### Ionisation energy, minimum direct gap and surface energy calculated for films with (11-20) faces that contain phosphorus

Calculations with r2SCAN in VASP provided the ionisation energy, minimum direct gap and surface energy of the 8 films with (11-20) faces that contain phosphorus listed here.

| crystal | crystal structure | film | ionisation energy (eV) | minimum direct gap (eV) | surface energy (J/m²) |
|---|---|---|---|---|---|
| GaBP2(11-20) | R3m | 3.5 Å | 5.869 | 1.8 | 0.55 |
| Al3AsPN(11-20) | P3m1 | 3.7 Å | 5.753 | 2.1 | 0.34 |
| AlGa3InP5(11-20) | R3m | 7.8 Å | 5.656 | 1.9 | 0.83 |
| Al2In2P3N(11-20) | P3m1 | 5.8 Å | 5.559 | 1.4 | 0.85 |
| In5Sb2P3(11-20) | R3m | 4.3 Å | 5.341 | 1.9 | 0.42 |
| Ga4SbAsP2(11-20) | R3m | 6.1 Å | 5.285 | 0.5 | 0.71 |
| In5Sb2AsP2(11-20) | R3m | 6.5 Å | 5.111 | 0.8 | 0.53 |
| Al2SbP(11-20) | P3m1 | 14.3 Å | 4.932 | 1.3 | 0.53 |

The minimum direct gap and the ionisation energy tend to rise together: a larger minimum direct gap usually comes with a higher ionisation energy. Al2SbP(11-20) does not follow this tendency: its minimum direct gap is larger than that of Ga4SbAsP2(11-20) (1.3 eV compared with 0.5 eV), yet its ionisation energy is lower (4.932 eV compared with 5.285 eV). The mean ionisation energy is 5.167 eV for the 4 crystals that contain antimony and 5.709 eV for all others.